**Table of Debye temperature, longitudinal speed of sound and Young's modulus for crystals of space group Pm-3m that contain nitrogen**

Using MACE-MPA-0 in MACE, we calculate the Debye temperature, longitudinal speed of sound and Young's modulus for each of 14 crystals of space group Pm-3m that contain nitrogen. The table shows the values.

| crystal | elastic Debye temperature (K) | longitudinal speed of sound (km/s) | Young's modulus (GPa) |
|---|---|---|---|
| Ti4C3N | 988.15 | 10.664 | 506.95 |
| Sc4CN3 | 815.86 | 9.232 | 312.53 |
| Zr4C3N | 748.15 | 8.837 | 461.01 |
| HfTi3N4 | 671.95 | 7.723 | 375.82 |
| Cr4CN3 | 644.54 | 7.266 | 262.84 |
| Zr3HfN4 | 547.85 | 6.979 | 322.93 |
| Cr3GaN | 486.02 | 6.609 | 201.76 |
| Hf3TiN4 | 504.60 | 6.258 | 352.83 |
| ZrHf3N4 | 472.72 | 6.072 | 327.42 |
| GaFe3N | 458.05 | 5.863 | 189.17 |
| Fe3PdN | 427.51 | 5.295 | 182.09 |
| Y3InN | 368.30 | 5.272 | 141.57 |
| La4AsN3 | 349.00 | 5.129 | 140.37 |
| La4As3N | 299.96 | 4.617 | 111.41 |

Ti4C3N has the highest Young's modulus in the table, 506.95 GPa, and La4As3N has the lowest Young's modulus, 111.41 GPa. As a tendency, the table pairs a higher Young's modulus with a higher Debye temperature.

Hf3TiN4 and Sc4CN3 go against this tendency. The Young's modulus of Hf3TiN4 is higher (352.83 GPa against 312.53 GPa), yet its Debye temperature is lower (504.60 K against 815.86 K). Likewise, ZrHf3N4 shows the higher Young's modulus (327.42 GPa, compared with 262.84 GPa for Cr4CN3), while its Debye temperature is lower: 472.72 K against 644.54 K for Cr4CN3. We split the table into the 3 crystals that contain titanium and the others. The mean Young's modulus is 411.87 GPa for the first group and 241.19 GPa for the second.